**Crystals of space group P4/mmm: elastic constant C11 and volume per atom**

We consider 9 crystals of space group P4/mmm. Their elastic constant C11 and volume per atom, given in the table, are results of MACE-MPA-0 calculations carried out in MACE 0.3.16. The mean atomic mass in the table is not a result of the calculations. It follows directly from the chemical formula.

```json
[
  {"crystal": "CoNi2PtRu4", "C11 (GPa)": 408, "mean atomic mass (u)": 97.0, "volume per atom (Å³)": 13.06},
  {"crystal": "La2NbCoS6", "C11 (GPa)": 125, "mean atomic mass (u)": 62.2, "volume per atom (Å³)": 20.43},
  {"crystal": "CoPtSi4", "C11 (GPa)": 207, "mean atomic mass (u)": 61.1, "volume per atom (Å³)": 14.55},
  {"crystal": "Sr3Fe2CuO6", "C11 (GPa)": 200, "mean atomic mass (u)": 44.5, "volume per atom (Å³)": 14.22},
  {"crystal": "ScV4N5", "C11 (GPa)": 68, "mean atomic mass (u)": 31.9, "volume per atom (Å³)": 15.33},
  {"crystal": "CsSrI2Cl", "C11 (GPa)": 31, "mean atomic mass (u)": 102.0, "volume per atom (Å³)": 48.22},
  {"crystal": "La2Al8Ni", "C11 (GPa)": 144, "mean atomic mass (u)": 50.2, "volume per atom (Å³)": 19.96},
  {"crystal": "Hf2TaNbC4", "C11 (GPa)": 598, "mean atomic mass (u)": 84.9, "volume per atom (Å³)": 11.89},
  {"crystal": "CaTiSO2", "C11 (GPa)": 297, "mean atomic mass (u)": 30.4, "volume per atom (Å³)": 14.83}
]
```

The highest elastic constant C11 in the table belongs to Hf2TaNbC4 (598 GPa), the lowest to CsSrI2Cl (31 GPa). In most cases, the crystals whose volume per atom is larger are those whose elastic constant C11 is lower. Consider, as a counterexample, CaTiSO2 and Sr3Fe2CuO6. The volume per atom is 14.83 Å³ for CaTiSO2 and 14.22 Å³ for Sr3Fe2CuO6, whereas the elastic constant C11 is 297 GPa and 200 GPa, so the elastic constant C11 of CaTiSO2 is higher despite its larger volume per atom.